## A computational survey of minimum optical phonon frequency and elastic constant C44 in crystals that contain tellurium

We report the minimum optical phonon frequency and elastic constant C44 of 20 crystals that contain tellurium, calculated at the PBEsol level with VASP.

| crystal | min. optical phonon at Γ (cm⁻¹) | C44 (GPa) |
|---|---|---|
| TeSO6 (R-3) | 242 | 211.34 |
| ZrRuTe (half-Heusler) | 184 | 64.38 |
| Al2TeC (P-4m2) | 140 | 47.01 |
| ZnBeTeSe (R3m) | 61 | 29.78 |
| Cu2TeS (I-42d) | 56 | 13.76 |
| MgSnPbTe3 (P3m1) | 52 | 34.26 |
| KInTe2 (I4/mcm) | 47 | 10.09 |
| ZnAlSbTe (R3m) | 44 | 23.23 |
| LiAgB2Te4 (I-4) | 44 | 29.65 |
| Ba3Te2Se (P-6m2) | 43 | 20.98 |
| Zn3Te2Se (P3m1) | 37 | 21.84 |
| GaHgSbTe (R3m) | 27 | 19.25 |
| MgCd2Te3 (P3m1) | 26 | 11.44 |
| MgHgTeSe (P3m1) | 26 | 10.16 |
| CdTe2 (Pa-3) | 24 | 18.50 |
| HgTe (P3_121) | 21 | 18.32 |
| Cd5Te4Se (R3m) | 20 | 12.05 |
| Cd5HgTe4Se2 (P3m1) | 18 | 11.68 |
| Mg2Cd2HgTe5 (R3m) | 18 | 11.06 |
| Hg4Te3Se (P3m1) | 17 | 11.39 |

The highest minimum optical phonon frequency in the table belongs to TeSO6 (242 cm⁻¹), and the lowest to Hg4Te3Se (17 cm⁻¹). On the whole, the data show a positive tendency, with a higher elastic constant C44 mostly found alongside a higher minimum optical phonon frequency. KInTe2 and CdTe2 run counter to this tendency. The minimum optical phonon frequency of KInTe2 (47 cm⁻¹) exceeds that of CdTe2 (24 cm⁻¹), whereas the elastic constant C44 of KInTe2 (10.09 GPa) is lower than that of CdTe2 (18.50 GPa).

It should be borne in mind that such calculations cannot show whether every crystal considered here can be made, and some are purely hypothetical.